Quantum ESPRESSO 7.5 calculations with PBE supplied the work function and mean nearest-neighbour distance of the 17 films with (111) faces tabulated below.

| crystal | crystal structure | film | work function (eV) | mean nearest-neighbour distance (Å) |
|---|---|---|---|---|
| Ir(111) | fcc | 6.7 Å | 5.35 | 2.684 |
| Pd(111) | fcc | 11.4 Å | 5.23 | 2.785 |
| Ni3Pd(111) | Cu3Au type | 6.3 Å | 5.02 | 2.517 |
| FeNi3(111) | Cu3Au type | 6.1 Å | 5.02 | 2.472 |
| NbIr3(111) | Cu3Au type | 4.5 Å | 4.82 | 2.613 |
| Fe3Pt(111) | Cu3Au type | 8.6 Å | 4.82 | 2.616 |
| GaFe3(111) | Cu3Au type | 6.3 Å | 4.75 | 2.532 |
| Ag(111) | fcc | 9.6 Å | 4.50 | 2.918 |
| Ti(111) | fcc | 14.2 Å | 4.48 | 2.819 |
| Al(111) | – | 12 Å, Al at the surface | 4.09 | 2.858 |
| Al3Cu(111) | Cu3Au type | 9.1 Å | 4.06 | 2.699 |
| Mo(111) | bcc | 8.2 Å | 4.04 | 2.579 |
| AgSn(111) | – | 10 Å, Sn at the surface | 3.82 | 2.934 |
| Sn(111) | fcc | 8.4 Å | 3.63 | 3.209 |
| LaIn3(111) | Cu3Au type | 13.9 Å | 3.55 | 3.313 |
| Tl(111) | bcc | 16.1 Å | 3.55 | 3.343 |
| LiCd(111) | Fd-3m | 15.5 Å | 3.10 | 2.849 |

The work function and the mean nearest-neighbour distance mostly move in opposite directions in this table. Pd(111) runs against this tendency: its work function of 5.23 eV is larger than that of GaFe3(111) (4.75 eV), yet its mean nearest-neighbour distance, 2.785 Å, is larger than the 2.532 Å of GaFe3(111). Also at odds with the tendency is Ag(111) relative to Mo(111). Its work function (4.50 eV) is larger than that of Mo(111) (4.04 eV), and still its mean nearest-neighbour distance (2.918 Å) is larger than the value for Mo(111) (2.579 Å). In this set the mean nearest-neighbour distance is largest for Tl(111) (3.343 Å) and smallest for FeNi3(111) (2.472 Å).